Below are 7 crystals that contain silicon. We calculated their minimum direct gap, mean nearest-neighbour distance and effective hole mass with r2SCAN, using VASP.

```json
[
  {"crystal": "SnSiO4", "structure": "Pmmm", "minimum direct gap (eV)": 2.6, "mean nearest-neighbour distance (Å)": 1.87, "hole mass (mₑ)": 1.68},
  {"crystal": "Si14GeSn", "structure": "P-42m", "minimum direct gap (eV)": 0.5, "mean nearest-neighbour distance (Å)": 2.38, "hole mass (mₑ)": 0.22},
  {"crystal": "Si2SnN4", "structure": "P2_1/m", "minimum direct gap (eV)": 2.8, "mean nearest-neighbour distance (Å)": 1.77, "hole mass (mₑ)": 1.29},
  {"crystal": "Ag3SiP7", "structure": "P2_1/m", "minimum direct gap (eV)": 0.7, "mean nearest-neighbour distance (Å)": 2.28, "hole mass (mₑ)": 0.55},
  {"crystal": "HfSiGe2Sn4O16", "structure": "Fmmm", "minimum direct gap (eV)": 2.1, "mean nearest-neighbour distance (Å)": 1.93, "hole mass (mₑ)": 1.88},
  {"crystal": "ZnBeSi2As4", "structure": "I-42m", "minimum direct gap (eV)": 1.0, "mean nearest-neighbour distance (Å)": 2.30, "hole mass (mₑ)": 0.21},
  {"crystal": "Si2BP", "structure": "I-42d", "minimum direct gap (eV)": 0.6, "mean nearest-neighbour distance (Å)": 2.08, "hole mass (mₑ)": 0.28}
]
```

As a rule, a larger minimum direct gap comes with a smaller mean nearest-neighbour distance. There may be exceptions. Take ZnBeSi2As4 and Si2BP. The minimum direct gap of ZnBeSi2As4 is larger (1.0 eV vs. 0.6 eV), but its mean nearest-neighbour distance is larger (2.30 Å vs. 2.08 Å). This goes against the trend. The mean nearest-neighbour distance is largest for Si14GeSn (2.38 Å) and smallest for Si2SnN4 (1.77 Å).